## Results for crystals of two elements: density of states at the Fermi level and Fermi velocity

I ran PBEsol calculations in FLEUR MaX-R8.1 for 6 crystals of two elements, and the table gives their density of states at the Fermi level and Fermi velocity. For the structures, I used the result of a relaxation with PBE done before these runs. The mean atomic mass in the table is not a result of the calculations. It follows from the formula of each crystal.

| crystal | mean atomic mass (u) | DOS at the Fermi level (states/eV per atom) | mean Fermi velocity (×10⁵ m/s) |
|---|---|---|---|
| MnSe (NiAs type) | 66.95 | 0.554 | 3.99 |
| CoTe (NiAs type) | 93.27 | 0.809 | 3.66 |
| AlAg (Pmmn) | 67.43 | 0.230 | 9.40 |
| RhSn (NiAs type) | 110.81 | 0.364 | 7.91 |
| Ag2Pd (Immm) | 107.39 | 0.306 | 9.81 |
| ZrNb2 (Fmmm) | 92.35 | 1.593 | 4.00 |

Crystals with a higher Fermi velocity mostly have a lower density of states at the Fermi level. The tendency does not hold for Ag2Pd and AlAg. With 9.81 ×10⁵ m/s against 9.40 ×10⁵ m/s, Ag2Pd has the higher Fermi velocity, but its density of states at the Fermi level, 0.306 states/eV per atom, is higher than that of AlAg, 0.230 states/eV per atom. In this set, Ag2Pd has the highest Fermi velocity and CoTe the lowest Fermi velocity, with values of 9.81 ×10⁵ m/s and 3.66 ×10⁵ m/s.